# Data brief on crystals that contain iodine: minimum direct gaps

I ran WC calculations in Quantum ESPRESSO 7.5 on 13 crystals that contain iodine, and the table below collects their minimum direct gaps. The geometries come from an earlier relaxation with PBEsol. The mean atomic mass needs no calculation. It is fixed by the formula.

| crystal | structure | mean atomic mass (u) | minimum direct gap (eV) |
|---|---|---|---|
| KIO3 | P2_1/m | 43 | 3.05 |
| Ca2MgZnI2N2 | Cmm2 | 56 | 0.65 |
| Ca2MgCdI2N2 | Cmm2 | 62 | 0.65 |
| Ca2MgHgI2N2 | Cmm2 | 73 | 0.83 |
| BaSrI2F2 | R-3m | 86 | 2.59 |
| BaIF | P4/nmm | 94 | 3.73 |
| SrPbI2F2 | R-3m | 98 | 3.00 |
| Bi4INO4 | C2/m | 104 | 0.31 |
| In2IBr | Amm2 | 109 | 0.87 |
| Cs2ZrI6 | Fm-3m | 124 | 1.66 |
| Cs2GePbI6 | Fm-3m | 131 | 0.75 |
| Tl3IBr2 | P-6m2 | 150 | 1.59 |
| PbI2 | Pnma | 154 | 2.33 |

There is no evident trend connecting the mean atomic mass with the minimum direct gap in these data. The 3 crystals that contain fluorine have a mean minimum direct gap of 3.11 eV. The others average 1.27 eV.